This table gives 12 nitrogen vacancies and their maximum gap near the Fermi level and maximum atomic spin moment. All values come from HSE06@PBE calculations run in GPAW. Before the calculations, all structures were relaxed with r2SCAN.

```
crystal    crystal structure                                              defect  max. gap near the Fermi level (eV)  max. spin moment of an atom (μB)
Mg2SiSnN4                 Pc           N vacancy (site 1 of 4), cell of 31 atoms                                 1.3                              0.13
BN                         –                  N vacancy, sheet, cell of 31 atoms                                 3.5                              0.04
ZrSi5N8                  I-4          N vacancy (next to 3 Si), cell of 27 atoms                                 1.4                              0.19
Si2N2O                Cmc2_1                         N vacancy, cell of 29 atoms                                 2.3                              0.18
AlBN2                 Pmc2_1  N vacancy (next to 2 Al and 2 B), cell of 63 atoms                                 2.0                              0.05
Si2GeN4                   P1          N vacancy (site 8 of 16), cell of 27 atoms                                 2.2                              0.16
Zr3Si3N8                  R3          N vacancy (next to 1 Si), cell of 27 atoms                                 1.7                              0.20
NaNO2                   Imm2                         N vacancy, cell of 31 atoms                                 2.8                              0.31
BaC2S2N2                C2/c                         N vacancy, cell of 27 atoms                                 2.4                              0.20
Si5GeN8                   Cc           N vacancy (site 4 of 8), cell of 27 atoms                                 2.2                              0.17
AlGaB2N4                Amm2           N vacancy (next to 2 B), cell of 31 atoms                                 2.4                              0.06
Si3Ge3N8                  Pm           N vacancy (site 2 of 8), cell of 27 atoms                                 2.1                              0.21
```

The smallest maximum atomic spin moment is found for the N vacancy in BN, with 0.04 μB. The largest is found for the N vacancy in NaNO2, with 0.31 μB. These crystals show no clear trend in the maximum atomic spin moment with the maximum gap near the Fermi level.